### Data brief: change in volume per atom and distance to the site's neighbours of point defects in crystals that contain palladium

For each of 14 point defects in crystals that contain palladium, the table gives the change in volume per atom and distance to the site's neighbours as calculated with PBEsol in VASP 6.6.1.

| crystal | crystal structure | defect | change in volume (%) | mean distance to neighbours (Å) |
|---|---|---|---|---|
| AuPd | R-3m | 25% Pt, +1% biaxial strain in the (0001) plane | −1.07 | 2.81 |
| FeNiPdPt | Pmmm | 25% Al | −0.95 | 2.62 |
| PdPtSi2 | P2_1/m | 12.5% Ge | 1.14 | 2.64 |
| TiPdSi2 | P4/mmm | 12.5% Ga | 0.60 | 2.73 |
| Pd2Si | I4/mmm | Pt-doped, +1.5% biaxial strain in the (001) plane, cell of 24 atoms | 0.11 | 2.69 |
| NbPdSi | Pnma | 25% Ni | −2.58 | 2.35 |
| Na2PdC2 | P-3m1 | B-doped, cell of 30 atoms | 1.57 | 1.40 |
| TiZnPd2 | P4/mmm | 12.5% Mn | −0.55 | 2.73 |
| CoNiPd | P3m1 | 11.1% Mn | 0.59 | 2.57 |
| BaPd2AsP | P4/mmm | 25% S | −0.57 | 2.56 |
| CaPd2 | cubic Laves | 12.5% Hf | −1.25 | 3.13 |
| Fe6PdPt | P4/mmm | 16.7% Ru | 0.30 | 2.60 |
| NiPd | WC type | Au-doped, cell of 36 atoms | 1.39 | 2.70 |
| CaPd3O4 | Pm-3n | N-doped, cell of 32 atoms | −0.13 | 1.96 |

Sorting by distance to the site's neighbours does not bring the change in volume per atom into any clear order. The distance to the site's neighbours of CaPd2 with 12.5% Hf is the largest in the table, at 3.13 Å, and that of B-doped Na2PdC2 the smallest, at 1.40 Å. Compare FeNiPdPt with 25% Al and PdPtSi2 with 12.5% Ge: close in distance to the site's neighbours (2.62 Å, 2.64 Å), they are well apart in change in volume per atom (−0.95 %, 1.14 %).